# Results for films that contain hafnium: surface energy and mean nearest-neighbour distance

This table gives calculated values, not measured ones: the surface energy and mean nearest-neighbour distance of 7 films that contain hafnium, obtained with PET-OMAD-S in UPET.

| crystal | crystal structure | film | surface energy (J/m²) | mean nearest-neighbour distance (Å) |
|---|---|---|---|---|
| HfPtSi2(100) | Pmn2_1 | 6.2 Å | 1.327 | 2.5204 |
| HfTiGe2(010) | P2_1/m | 11.4 Å | 1.651 | 2.5877 |
| Hf2AgN3(11-20) | R-3m | 4.9 Å | 2.195 | 2.0572 |
| Ba2HfSe4(100) | I4/mmm | 7.7 Å | 0.461 | 2.7525 |
| HfN(001) | rock salt | 6.7 Å | 1.404 | 2.1991 |
| HfVWC3(11-20) | P3m1 | 6.3 Å | 3.104 | 2.0281 |
| HfTiSi2(010) | P2_1/m | 5.6 Å | 2.042 | 2.4874 |

HfVWC3(11-20) has the highest surface energy in the table, at 3.104 J/m², and Ba2HfSe4(100) the lowest, at 0.461 J/m². In general, the mean nearest-neighbour distance falls as the surface energy rises, although not in every case. Counter to this tendency, the mean nearest-neighbour distance of HfTiGe2(010) (2.5877 Å) is larger than that of HfPtSi2(100) (2.5204 Å), even though the surface energy of HfTiGe2(010) is higher (1.651 J/m² vs 1.327 J/m²).